For 16 films that contain niobium, the minimum direct gap and ionisation energy were calculated with r2SCAN using VASP 6.6.1. The results are tabulated below.

| crystal | crystal structure | film | minimum direct gap (eV) | ionisation energy (eV) |
|---|---|---|---|---|
| Nb2O5(010) | Pmmn | 12.9 Å | 2.67 | 6.1 |
| NbN(110) | I4_1md | 9.3 Å | 0.46 | 3.0 |
| Ba2YNbO6(110) | Fm-3m | 5.9 Å | 2.79 | 5.2 |
| NaNbO3(11-20) | R3c | 8.2 Å | 3.38 | 7.5 |
| LaNbO4(001) | I4_1/a | 8.8 Å | 4.44 | 7.1 |
| NbInO4(001) | P2/c | 5.1 Å | 3.31 | 7.2 |
| Li2TaNbO6(11-20) | R-3 | 5.2 Å | 3.86 | 7.2 |
| TaNbAsP(010) | Imm2 | 3.4 Å | 0.17 | 5.0 |
| NbSi2BiO8(100) | I-4m2 | 6.8 Å | 2.55 | 6.9 |
| NbAlO4(010) | Pbcn | 5.6 Å | 4.41 | 7.8 |
| YNbO4(001) | P2/c | 7.9 Å | 4.14 | 7.5 |
| NbVO5(010) | Cm | 5.5 Å | 2.26 | 6.9 |
| TaNbO5(010) | P2_1/m | 9.6 Å | 2.50 | 6.5 |
| NbSiC2(11-20) | R3m | 6.4 Å | 0.36 | 4.2 |
| Sc2TaNbO8(001) | Immm | 6.8 Å | 3.69 | 7.3 |
| HfNbNO3(100) | P2_1 | 9.9 Å | 2.95 | 7.3 |

The minimum direct gap was largest for LaNbO4(001), with 4.44 eV, and smallest for TaNbAsP(010), with 0.17 eV. The ionisation energy mostly rose with the minimum direct gap across the table. LaNbO4(001) (minimum direct gap 4.44 eV, ionisation energy 7.1 eV) and NaNbO3(11-20) (minimum direct gap 3.38 eV, ionisation energy 7.5 eV) did not fit: the crystal with the larger minimum direct gap had the lower ionisation energy. The 13 crystals that contain oxygen had a mean minimum direct gap of 3.30 eV. The others had a mean of 0.33 eV.